This table summarizes c-axis lattice thermal conductivity at 300 K, maximum zone-centre phonon frequency without LO shift, minimum optical phonon frequency and volume per atom of 6 crystals that contain indium, as computed at the r2SCAN level with the unnamed code.

| crystal | structure | c-axis lattice thermal conductivity at 300 K (W/(m K)) | max. phonon at Γ, no LO shift (cm⁻¹) | min. optical phonon at Γ (cm⁻¹) | volume per atom (Å³) |
|---|---|---|---|---|---|
| Mg2GaIn3O8 | R-3m | 16.72 | 626.62 | 89 | 12.180 |
| Al3GaIn2P6 | P3m1 | 16.59 | 460.97 | 44 | 22.162 |
| AlGaInSb3 | P3m1 | 13.45 | 317.59 | 36 | 31.109 |
| In2SbAs | P3m1 | 10.83 | 203.65 | 36 | 31.823 |
| Al3GaIn2As6 | P3m1 | 10.12 | 376.89 | 35 | 24.652 |
| YSc3InN5 | R3m | 7.79 | 638.14 | 91 | 12.269 |

A larger volume per atom mostly goes with a lower maximum zone-centre phonon frequency without LO shift, though not in every case. An exception is YSc3InN5, whose volume per atom of 12.269 Å³ exceeds that of Mg2GaIn3O8 (12.180 Å³), yet whose maximum zone-centre phonon frequency without LO shift (638.14 cm⁻¹) is higher than that of Mg2GaIn3O8 (626.62 cm⁻¹). As with any such calculation, the results leave open whether all of these crystals can be made. Several exist only on paper.